Crystals of space group P1 and their shear modulus, longitudinal speed of sound and transverse speed of sound

The table lists 8 crystals of space group P1 together with their shear modulus, longitudinal speed of sound and transverse speed of sound, as calculated with MACE-MPA-0 in MACE.

| crystal | shear modulus (GPa) | longitudinal speed of sound (km/s) | transverse speed of sound (km/s) |
|---|---|---|---|
| ZnCd2Hg3Te6 | 14 | 2.9 | 1.464 |
| Zn12Te10SeS | 21 | 3.8 | 2.000 |
| Na3AgGe2S6 | 11 | 4.0 | 1.946 |
| Si2GeSnO8 | 23 | 4.8 | 2.809 |
| Cu4SiGeS6 | 30 | 5.2 | 2.677 |
| Al5InWO12 | 80 | 7.3 | 3.825 |
| ScAl3Ga4O12 | 78 | 7.6 | 4.105 |
| ScAlB2N4 | 49 | 8.3 | 4.197 |

At the top end of the transverse speed of sound column is ScAlB2N4 (4.197 km/s), and at the bottom end is ZnCd2Hg3Te6 (1.464 km/s). As a rough rule here, the higher the longitudinal speed of sound, the higher the transverse speed of sound.

Na3AgGe2S6 and Zn12Te10SeS go against this. The longitudinal speed of sound of Na3AgGe2S6 is higher (4.0 km/s versus 3.8 km/s), but its transverse speed of sound, 1.946 km/s, is lower than the 2.000 km/s of Zn12Te10SeS. For the 3 crystals that contain aluminium, the transverse speed of sound comes to 4.042 km/s on average, against 2.179 km/s for the remaining ones.